# Maximum gap near the Fermi level and maximum atomic spin moment for a set of point defects in crystals that contain tantalum

In the table below are the maximum gap near the Fermi level and maximum atomic spin moment of 7 point defects in crystals that contain tantalum. These values were not taken from elsewhere but calculated by us with r2SCAN+rVV10 in the unnamed plane-wave code. Structural relaxation had already been carried out with r2SCAN before these values were calculated.

| crystal | crystal structure | defect | max. gap near the Fermi level (eV) | max. spin moment of an atom (μB) |
|---|---|---|---|---|
| Lu2TaNbO8 | P2 | Br-doped, cell of 24 atoms | 3.21 | 0.38 |
| Ta3NbN4O4 | Cm | Ti-doped, cell of 48 atoms | 2.12 | 0.21 |
| TaInO4 | P2/c | In vacancy, cell of 23 atoms | 3.00 | 0.64 |
| YScTa2O8 | P2 | Hf-doped, cell of 48 atoms | 4.63 | 0.08 |
| ScZrTaO6 | P4_2nm | Ta vacancy, cell of 35 atoms | 2.42 | 1.11 |
| Ta2NiO6 | P4_2/mnm | 12.5% Cr | 2.07 | 2.56 |
| TaCr3Ag2S8 | R-3m | S vacancy (next to 1 Ag and 3 Cr), cell of 27 atoms | 0.58 | 2.93 |

In most cases, the crystals whose maximum gap near the Fermi level is larger are those whose maximum atomic spin moment is smaller. This tendency does not hold everywhere. The In vacancy in TaInO4 has a larger maximum gap near the Fermi level than Ti-doped Ta3NbN4O4 (3.00 eV against 2.12 eV), yet its maximum atomic spin moment of 0.64 μB is larger than the 0.21 μB of Ti-doped Ta3NbN4O4. Among these crystals, Hf-doped YScTa2O8 has the largest maximum gap near the Fermi level, at 4.63 eV, while the S vacancy in TaCr3Ag2S8 has the smallest, at 0.58 eV.